### Calculated band gaps of crystals of space group P6_3mc

For 10 crystals of space group P6_3mc we calculated the band gaps with LDA, using the unnamed code. The results are collected in the table below. The column for mean atomic mass requires no calculation, since it is fixed by the formula of each crystal.

| crystal | band gap (eV) | mean atomic mass (u) |
|---|---|---|
| PbI2 | 1.93 | 153.7 |
| CdI2 | 2.00 | 122.1 |
| LaN | 0.93 | 76.5 |
| SiGe | 0.32 | 50.4 |
| LiBr | 4.82 | 43.4 |
| LiGeN | 1.51 | 31.2 |
| MgS | 3.35 | 28.2 |
| AlPO4 | 5.33 | 20.3 |
| MgO | 3.54 | 20.2 |
| LiBH4 | 6.38 | 3.6 |

The mean atomic mass broadly decreases as the band gap increases across the table. The comparison of PbI2 with SiGe runs counter to this trend. Although PbI2 has the larger band gap of the two (1.93 eV against 0.32 eV), its mean atomic mass is higher (153.7 u against 50.4 u). Of the crystals in the table, 3 contain lithium. Their mean band gap is 4.24 eV, whereas the remaining crystals average 2.49 eV.